For 13 crystals that contain carbon, the Fermi velocity and Drude plasma energy were calculated with r2SCAN in VASP and collected in the table below.

| crystal | structure | mean Fermi velocity (×10⁵ m/s) | Drude plasma energy (eV) |
|---|---|---|---|
| AlWAsC | P3m1 | 6.4 | 6.3 |
| VWCS | R3m | 3.7 | 5.0 |
| TiWC2 | P-4m2 | 5.2 | 4.9 |
| TaMoC2 | R3m | 3.9 | 4.7 |
| TiTaC | R3m | 3.8 | 4.6 |
| TaNbCN | Pmm2 | 3.8 | 4.6 |
| ZrNbC | R3m | 4.1 | 4.6 |
| HfTiCN | P3m1 | 4.5 | 4.3 |
| NbVCN | Pmm2 | 2.8 | 4.2 |
| Ta2SiC | Pmm2 | 3.4 | 3.9 |
| W2SiC | Pmm2 | 3.5 | 3.7 |
| HfTiAsC | P3m1 | 2.8 | 3.5 |
| VWSiC | Pmm2 | 2.9 | 3.4 |

A mean Fermi velocity of 3.1 ×10⁵ m/s was found for the 3 crystals that contain vanadium, compared with 4.1 ×10⁵ m/s for the remainder. Crystals with a higher Fermi velocity tended to have a higher Drude plasma energy as well. Compared with VWCS, HfTiCN had a higher Fermi velocity, 4.5 ×10⁵ m/s against 3.7 ×10⁵ m/s, but a lower Drude plasma energy, 4.3 eV against 5.0 eV, contrary to the tendency.